Calculated shear modulus, bulk modulus and transverse speed of sound of crystals that contain gallium

For 8 crystals that contain gallium, the shear modulus, bulk modulus and transverse speed of sound were calculated in VASP with PBEsol, and the table collects the results.

| crystal | shear modulus (GPa) | bulk modulus (GPa) | transverse speed of sound (km/s) |
|---|---|---|---|
| Ga2TeSeS (Cc) | 18.1 | 26 | 2.0 |
| Al3GaSb3As (Pm) | 30.6 | 57 | 2.6 |
| Al3GaSb3As (R3m) | 31.5 | 57 | 2.7 |
| Al3GaSb3P (Cm) | 32.3 | 59 | 2.8 |
| Ga3As2P (P3m1) | 46.2 | 74 | 3.1 |
| GaInP2 (P-4m2) | 40.5 | 75 | 3.0 |
| AlGa3InP5 (R3m) | 45.5 | 80 | 3.4 |
| MnGa2O4 (spinel) | 63.4 | 180 | 3.3 |

Of all entries, the shear modulus was highest for MnGa2O4 (63.4 GPa) and lowest for Ga2TeSeS (18.1 GPa). On the whole, the transverse speed of sound rose with the shear modulus, though not in every case. Ga3As2P and AlGa3InP5 went against this. Ga3As2P had the higher shear modulus, 46.2 GPa against 45.5 GPa, but its transverse speed of sound, 3.1 km/s, was lower than the 3.4 km/s of AlGa3InP5.